The electron affinity, ionisation energy, surface energy and band gap given here for 13 films that contain calcium are computed values. They come from PBEsol calculations carried out with Quantum ESPRESSO 7.5.

| crystal | crystal structure | film | electron affinity (eV) | ionisation energy (eV) | surface energy (J/m²) | band gap (eV) |
|---|---|---|---|---|---|---|
| CaLiAlF6(11-20) | P312 | 7.5 Å | 2.20 | 8.5 | 0.741 | 6.3 |
| CaCl2(001) | Pnnm | 4.1 Å | 2.33 | 8.0 | 0.283 | 5.6 |
| CaWO4(101) | I4_1/a | 14.2 Å | 2.06 | 6.2 | 0.619 | 4.1 |
| CaSeO4(001) | I4_1/a | 11.6 Å | 4.15 | 7.6 | 0.415 | 3.5 |
| CaH2(010) | Pnma | 5.3 Å | 1.17 | 4.3 | 0.778 | 3.1 |
| CaTiO3(001) | Pnma | 10.7 Å | 3.43 | 6.2 | 1.047 | 2.8 |
| CaMgS2(11-20) | R-3m | 3.8 Å | 2.43 | 5.1 | 0.733 | 2.6 |
| CaMgO2(10-10) | R-3m | 5.5 Å | 2.28 | 4.5 | 1.932 | 2.2 |
| BaCa2S3(11-20) | P-3m1 | 8.3 Å | 2.16 | 4.3 | 0.788 | 2.1 |
| CaGeN2(110) | I-42d | 7.7 Å | 2.58 | 4.6 | 1.423 | 2.0 |
| CaC2(010) | C2/c | 8.2 Å | 3.40 | 5.3 | 0.923 | 1.9 |
| CaCuP(11-20) | P6_3/mmc | 6.0 Å | 3.65 | 4.2 | 1.319 | 0.5 |
| SrCaPBr(110) | P4/mmm | 12.3 Å | 2.88 | 3.3 | 0.334 | 0.4 |

The ionisation energy generally increases with the band gap. This holds for most, though not necessarily all, of the crystals. The trend does not hold for CaH2(010) and CaC2(010). CaH2(010) has a larger band gap than CaC2(010) (3.1 eV and 1.9 eV). Its ionisation energy of 4.3 eV is still lower than the 5.3 eV of CaC2(010). The band gap of CaLiAlF6(11-20) is the largest in this set, at 6.3 eV. At the other end, SrCaPBr(110) has a band gap of 0.4 eV.